### Crystals of space group I-4m2 that contain sulfur: band gap, mean nearest-neighbour distance and formation energy

We calculated the band gap, mean nearest-neighbour distance and formation energy of 13 crystals of space group I-4m2 that contain sulfur with PBE, using VASP, and collect the values below.

\begin{tabular}{lrrr}
\hline
crystal & band gap (eV) & mean nearest-neighbour distance (Å) & formation energy (eV/atom) \\
\hline
GaGeBiS4 & 0.00 & 2.58 & -0.196 \\
RbCd2AsS & 0.00 & 2.70 & -0.476 \\
SnSb2Te2S2 & 0.00 & 2.87 & -0.041 \\
SnAs2Te2S2 & 0.00 & 2.73 & 0.128 \\
SnBi2Te2S2 & 0.00 & 2.94 & -0.129 \\
Hg5Se3S2 & 0.00 & 2.65 & -0.167 \\
Hg5TeSe2S2 & 0.00 & 2.68 & -0.149 \\
SnBiSbS4 & 0.00 & 2.78 & -0.241 \\
HgPb4S5 & 1.00 & 2.80 & -0.303 \\
Zn4PbS5 & 1.29 & 2.42 & -0.667 \\
Cd5Se3S2 & 0.65 & 2.62 & -0.622 \\
GeSb2S4 & 0.00 & 2.72 & -0.141 \\
ZrHfS4 & 0.50 & 2.53 & -1.456 \\
\hline
\end{tabular}

The formation energy spans from −1.456 eV/atom for ZrHfS4 to 0.128 eV/atom for SnAs2Te2S2. Crystals with a higher formation energy mostly have a smaller band gap.

Compare HgPb4S5 and ZrHfS4: the formation energy is −0.303 eV/atom for HgPb4S5 and −1.456 eV/atom for ZrHfS4, while the band gap is 1.00 eV and 0.50 eV. Against the tendency, the band gap of HgPb4S5 is larger. The 4 crystals that contain tellurium have a mean formation energy of −0.048 eV/atom, the others one of −0.474 eV/atom.